### Calculated Debye temperature and Young's modulus for crystals that contain germanium

The table below covers 17 crystals that contain germanium and gives the Debye temperature and Young's modulus of each. PET-MAD-S 1.6 calculations in UPET supply every value.

| crystal | elastic Debye temperature (K) | Young's modulus (GPa) |
|---|---|---|
| Si9GePb2C12 (P3m1) | 764 | 350 |
| ZrPd3Si3Ge (Pm) | 306 | 106 |
| Ge8Sn4Te8SeS3 (P3m1) | 206 | 49 |
| CuGeAsS (R3m) | 320 | 89 |
| Si5Ge6Sn (C2) | 370 | 107 |
| Ge4Sn4Te7Se (Cm) | 176 | 40 |
| CaGe6N8 (Imm2) | 488 | 146 |
| Si5Ge2C5 (Pmm2) | 694 | 231 |
| Si3Ge2PbC2 (P3m1) | 370 | 117 |
| Hf5GeN8 (R-3m) | 436 | 247 |
| Si21GeSn2 (Cmm2) | 444 | 101 |
| GeBiTe2 (P2/m) | 164 | 46 |
| Ge3Sn3N8 (C2) | 470 | 179 |
| Si2Ge3Sn (C222_1) | 339 | 100 |
| Mo2Si3Ge (P4mm) | 673 | 390 |
| SiGe5N8 (I-4) | 692 | 299 |
| SiGePb2O8 (C2/m) | 475 | 213 |

- In most cases, a crystal whose Debye temperature is higher also has a higher Young's modulus.
- Compare CaGe6N8 with Hf5GeN8: CaGe6N8 has a higher Debye temperature (488 K against 436 K), and still its Young's modulus is lower (146 GPa against 247 GPa).
- At 764 K, the Debye temperature of Si9GePb2C12 is the highest in the table. GeBiTe2 sits at the other end with 164 K.